### Calculated band gap and formation energy of crystals that contain zinc

This table gives calculated band gap and formation energy for 13 crystals that contain zinc. The calculations used r2SCAN and were run in VASP 6.6.1. The mean atomic mass comes straight from the formula, not from the calculations.

```
crystal,structure,mean atomic mass (u),band gap (eV),formation energy (eV/atom)
Zn4SeS3,P-43m,54.58,2.407,-0.94
MgZn4O5,I4/mmm,36.58,1.930,-1.85
Zn4Te2SeS,C2/m,78.47,0.000,-0.37
Zn3GaAs2P,P-6m2,63.81,0.000,-0.05
ZnRu2Ge,P4/mmm,85.04,0.000,-0.12
Mg3ZnCd2O6,Pm,38.26,1.371,-2.09
Na2HfZnO4,C2/m,44.23,3.622,-2.57
ZnCN2,R-3m,26.35,2.512,-0.15
ZrZn2,cubic Laves,73.99,0.000,-0.32
MgZnTe2,R-3m,86.22,0.000,-0.57
ZnAg2SnS4,Ama2,66.01,0.458,-0.47
Mg5ZnO6,Amm2,23.57,2.734,-2.75
ZnGeAs2,P-4m2,71.96,0.000,-0.21
```

The mean band gap is 2.414 eV among the 4 crystals that contain oxygen and 0.597 eV among the others. On the whole, the mean atomic mass drops as the band gap rises, though not in every case. Zn4SeS3 and Mg3ZnCd2O6 run the other way. The band gap of Zn4SeS3, at 2.407 eV, is larger than the 1.371 eV of Mg3ZnCd2O6, yet the mean atomic mass of Zn4SeS3 is higher, at 54.58 u against 38.26 u.